Calculations with UPET at the PET-OMat-S level yielded the mean nearest-neighbour distance and density reported below for 9 crystals of space group P3m1. The mean atomic mass given in the table follows from the composition alone and does not depend on the calculations.

```
crystal     mean atomic mass (u)  mean nearest-neighbour distance (Å)  density (g/cm³)
InAgAu2Sn                 147.07                                2.813           10.729
Zr3Hf2NbN6                 67.30                                2.265            9.495
HfTiNbN3                   60.21                                2.185            9.250
ZrHfSnSe6                  95.81                                2.753            6.242
Cd4TeS3                    84.18                                2.601            4.904
AlGa7As8                   69.65                                2.487            4.865
Al4SbAsN2                  41.58                                2.192            4.273
Sc2AsN                     44.71                                2.240            3.655
Sr3SiSe                    73.98                                3.120            3.460
```

A larger mean nearest-neighbour distance is mostly found in crystals whose mean atomic mass is also higher. Not all pairs follow the trend. For ZrHfSnSe6, the mean atomic mass is higher than for Sr3SiSe (95.81 u against 73.98 u), while the mean nearest-neighbour distance of ZrHfSnSe6 (2.753 Å) is smaller than that of Sr3SiSe (3.120 Å).